**Computed density and volume per atom for crystals of four elements**

We calculated the density and volume per atom of 12 crystals of four elements using PBE as implemented in VASP, and the results are collected in the following table. Unlike the other columns, the mean atomic mass was obtained from the formula rather than from the calculations.

| crystal | structure | density (g/cm³) | mean atomic mass (u) | volume per atom (Å³) |
|---|---|---|---|---|
| Ti2NiPt3Si2 | Pm | 11.08 | 99.48 | 14.9 |
| Cu2Ag3PdSn2 | Pm | 9.51 | 99.32 | 17.3 |
| FePdSiGe | P2_1 | 8.14 | 65.75 | 13.4 |
| BaSr2Sn3O9 | P4/mmm | 6.35 | 54.18 | 14.2 |
| ZrWSi2O8 | Pm | 6.32 | 38.27 | 10.1 |
| Zr4AlInC2 | P-6m2 | 6.13 | 66.34 | 18.0 |
| Sc2TaNbO8 | C2 | 6.02 | 40.98 | 11.3 |
| Sb2As2Te5Se | Pm | 5.92 | 111.03 | 31.1 |
| Cu4SiSnO8 | P2/m | 5.87 | 37.78 | 10.7 |
| Al2GaInN4 | Pmm2 | 5.20 | 36.82 | 11.8 |
| Mg2CuGeO4 | Cm | 4.84 | 31.10 | 10.7 |
| AlGa3BAs5 | R3m | 4.67 | 62.16 | 22.1 |

The volume per atom ranges from 10.1 Å³ for ZrWSi2O8 to 31.1 Å³ for Sb2As2Te5Se. A larger volume per atom is mostly found in crystals whose mean atomic mass is also higher. For Ti2NiPt3Si2 and AlGa3BAs5 the tendency does not hold. With 99.48 u, the mean atomic mass of Ti2NiPt3Si2 is higher than the 62.16 u of AlGa3BAs5, yet its volume per atom, 14.9 Å³, is smaller than 22.1 Å³.